For 9 crystals of space group P3m1 that contain chlorine, elastic constant C11, lattice parameter c and formation energy were calculated with PBEsol using VASP. The results are given below.

```
crystal,C11 (GPa),c (Å),formation energy (eV/atom)
Ca2PCl,67.52,7.21,-1.6627
Ca2AsCl,61.79,7.23,-1.6468
CsTiTlCl6,29.24,5.96,-1.6377
Ca2SbCl,46.52,7.30,-1.4791
Ca2BiCl,42.38,7.32,-1.3797
Mg2AsCl,79.27,6.49,-1.0226
CuAgBrCl,48.02,6.83,-0.3758
Cu2BrCl,71.14,6.35,-0.3689
Ag2ICl,41.80,7.06,-0.3601
```

Of all entries, Mg2AsCl shows the highest elastic constant C11 (79.27 GPa) and CsTiTlCl6 the lowest (29.24 GPa). In this table, lattice parameter c and elastic constant C11 appear unrelated. Along the series Ca2PCl 67.52 GPa, Ca2AsCl 61.79 GPa, Ca2SbCl 46.52 GPa, Ca2BiCl 42.38 GPa, where one element moves down its group, the elastic constant C11 falls at each step.